Table of bulk modulus and longitudinal speed of sound for crystals of space group Cm that contain oxygen

This entry covers 12 crystals of space group Cm that contain oxygen. Their bulk modulus and longitudinal speed of sound come from MACE-MPA-0 calculations run in MACE. The column for the mean atomic mass is taken from the formula rather than from the calculations.

```
crystal     bulk modulus (GPa)  mean atomic mass (u)  longitudinal speed of sound (km/s)
In2GeSnO7                   98                    48                                5.22
MgZn2CdO4                  106                    41                                5.36
Mg2Zn3O5                   124                    32                                6.45
Mg2ZnCd5O8                  99                    50                                4.91
Mg3HgO4                     94                    42                                5.15
Lu2TiNbO7                   98                    55                                4.88
MgCdO2                      94                    42                                5.21
CaMgMn3O8                  119                    27                                6.82
MgCdSn2O6                   66                    47                                4.21
TaNbAl2O8                  167                    38                                7.17
Ba3Ti2SnO9                 108                    51                                5.27
ZnCdSn2O6                  100                    51                                5.24
```

TaNbAl2O8 has the highest longitudinal speed of sound in the table, at 7.17 km/s, and MgCdSn2O6 the lowest, at 4.21 km/s. The bulk modulus mostly rises along with the longitudinal speed of sound.

Mg3HgO4 does not fit this tendency. Its longitudinal speed of sound is higher than that of Lu2TiNbO7 (5.15 km/s against 4.88 km/s), yet its bulk modulus is lower (94 GPa against 98 GPa). The same break in the trend shows up for MgCdO2 and Mg2ZnCd5O8. Although MgCdO2 has the higher longitudinal speed of sound of the two (5.21 km/s versus 4.91 km/s), its bulk modulus (94 GPa) is lower than that of Mg2ZnCd5O8 (99 GPa). Splitting the table helps here: 5 crystals contain cadmium, with a mean longitudinal speed of sound of 4.99 km/s, against 5.85 km/s for the others. Whether all of these crystals can be made is not something these calculations show. A few of them exist only on paper.